Using the unnamed code at the HSE06 level, the net spin moments per atom were computed for 6 crystals that contain nitrogen, and the table below reports them. The mean atomic mass listed here is derived from the formula, not computed by the workflow.

```
crystal,structure,mean atomic mass (u),net moment per atom (μB)
Ti3CrN4,Pm-3m,31.5,0.332
Er3InN,Pm-3m,126.1,1.843
TiCrN2,P4/mmm,32.0,0.605
CrN,rock salt,33.0,1.500
TiCr3N4,Pm-3m,32.5,1.049
Co3InN,Pm-3m,61.1,0.642
```

For most pairs of crystals in the table, the one whose mean atomic mass is higher also has the larger net spin moment per atom. A counterexample appears with Co3InN and CrN: with 61.1 u against 33.0 u, Co3InN has the higher mean atomic mass, and still its net spin moment per atom is smaller, at 0.642 μB compared with 1.500 μB. If the crystals that contain titanium are taken separately, their 3 values of net spin moment per atom average 0.662 μB, whereas the others average 1.328 μB.